### Crystals of the CsCl type: basal-plane product of resistivity and mean free path, maximum zone-centre phonon frequency without LO shift and heat capacity at 300 K

The table below lists the basal-plane product of resistivity and mean free path, maximum zone-centre phonon frequency without LO shift and heat capacity at 300 K of 11 crystals of the CsCl type, calculated with PBEsol in VASP. The column for the mean atomic mass is derived from the formula of each crystal rather than from the calculations.

```
crystal  basal-plane product of resistivity and mean free path (×10⁻¹⁶ Ω m²)  max. phonon at Γ, no LO shift (cm⁻¹)  isobaric heat capacity at 300 K (J/(K·mol of atoms))  mean atomic mass (u)
MgAu                                                                   8.629                                 205.5                                                 24.74                   111
TiRu                                                                  14.394                                 231.1                                                 23.07                    74
TaNb                                                                   3.997                                 196.7                                                 25.23                   137
BaHg                                                                  13.852                                  75.7                                                 26.04                   169
CdAg                                                                   8.952                                 139.4                                                 26.00                   110
SrHg                                                                  14.737                                  91.0                                                 26.02                   144
HfRu                                                                  19.642                                 171.1                                                 24.12                   140
RuSi                                                                  16.832                                 240.2                                                 22.36                    65
ZnAu                                                                   8.194                                 142.5                                                 26.11                   131
AlNi                                                                   7.290                                 302.9                                                 22.95                    43
AlCo                                                                  16.649                                 340.8                                                 21.96                    43
```

In most cases, a higher maximum zone-centre phonon frequency without LO shift is accompanied by a lower heat capacity at 300 K. The tendency does not hold for ZnAu and SrHg. The maximum zone-centre phonon frequency without LO shift is 142.5 cm⁻¹ for ZnAu and 91.0 cm⁻¹ for SrHg, but the heat capacity at 300 K of ZnAu, 26.11 J/(K·mol of atoms), is higher than the 26.02 J/(K·mol of atoms) of SrHg. A mean heat capacity at 300 K of 23.18 J/(K·mol of atoms) is found for the 3 crystals that contain ruthenium, compared with 24.88 J/(K·mol of atoms) for the rest of the table. The highest heat capacity at 300 K in the table belongs to ZnAu, at 26.11 J/(K·mol of atoms), while the lowest is that of AlCo, at 21.96 J/(K·mol of atoms).